# Computed formation energy and volume per atom of crystals of space group Fm-3m

The following table summarizes calculated formation energy and volume per atom for 12 crystals of space group Fm-3m. The calculations employed SevenNet-0 as implemented in SevenNet. The mean atomic mass is fixed by the chemical formula and therefore does not depend on the calculations.

```
crystal    mean atomic mass (u)  formation energy (eV/atom)  volume per atom (Å³)
AlW3                      144.6                       -0.09                  15.7
Cs3ScI6                   120.5                       -1.56                  55.2
Rb2SnBr6                   85.5                       -1.35                  36.7
Cs2YAuCl6                  76.4                       -1.81                  32.1
Ba2HfTaO6                  73.0                       -3.14                  14.5
Ca2SbPSe6                  70.7                       -0.55                  27.0
Cs3CeF6                    65.3                       -3.19                  26.8
Ba2ZrTaO6                  64.3                       -3.09                  14.8
ZrV3                       61.0                        0.25                  15.8
Ba2TiTaO6                  59.9                       -3.07                  13.7
CrNi3                      57.0                        0.04                  11.2
TiSnH6                     21.6                        0.25                  12.7
```

The series Ba2TiTaO6 -3.07 eV/atom, Ba2ZrTaO6 -3.09 eV/atom, Ba2HfTaO6 -3.14 eV/atom, which differs only in one element taken from successive periods of the same group, shows a steady decrease in formation energy. For the crystals listed, the mean atomic mass shows no evident dependence on the formation energy. Crystals that contain barium, 3 in number, show a mean formation energy of -3.10 eV/atom, whereas the others show a mean of -0.89 eV/atom.

The present calculations do not address whether each of these crystals can be prepared, and certain of them are purely hypothetical.